Calculated ionisation energy, minimum direct gap, electron affinity and surface energy for films that contain tellurium

What follows is a table of ionisation energy, minimum direct gap, electron affinity and surface energy for 10 films that contain tellurium, all of it calculated with AM05 in SIESTA.

\begin{tabular}{lrrrrrr}
\hline
crystal & crystal structure & film & ionisation energy (eV) & minimum direct gap (eV) & electron affinity (eV) & surface energy (J/m²) \\
\hline
MgTe(10-10) & NiAs type & 14.7 Å & 5.566 & 1.480 & 4.3 & 0.513 \\
Cd3TeSeS(010) & Cm & 6.5 Å & 5.545 & 1.749 & 3.8 & 0.316 \\
HgCdTe2(11-20) & P3m1 & 4.6 Å & 5.326 & 2.277 & 3.0 & 0.187 \\
CdHgTeSe(11-20) & R3m & 4.5 Å & 5.283 & 1.804 & 3.5 & 0.197 \\
ZnTe(11-20) & wurtzite & 10.7 Å & 5.208 & 2.149 & 3.1 & 0.269 \\
Hg2TeS(11-20) & R3m & 4.4 Å & 5.201 & 1.741 & 3.5 & 0.166 \\
Zn5TeSe2S2(100) & I-4m2 & 8.1 Å & 5.171 & 1.810 & 3.4 & 0.392 \\
PtTe2(10-10) & CdI2 type & 3.5 Å & 4.726 & 1.139 & 4.2 & 0.400 \\
KInTe2(101) & I4/mcm & 11.3 Å & 4.607 & 1.351 & 3.3 & 0.327 \\
SrMgTeSe(11-20) & R3m & 6.5 Å & 4.046 & 2.053 & 2.0 & 0.562 \\
\hline
\end{tabular}

Crystals with a larger minimum direct gap mostly turn out to have a smaller electron affinity. Cd3TeSeS(010) and KInTe2(101) break the pattern. With 1.749 eV, Cd3TeSeS(010) has the larger minimum direct gap (against 1.351 eV for KInTe2(101)), while its electron affinity of 3.8 eV is larger than the 3.3 eV of KInTe2(101). The largest minimum direct gap in the table belongs to HgCdTe2(11-20), at 2.277 eV, and the smallest to PtTe2(10-10), at 1.139 eV.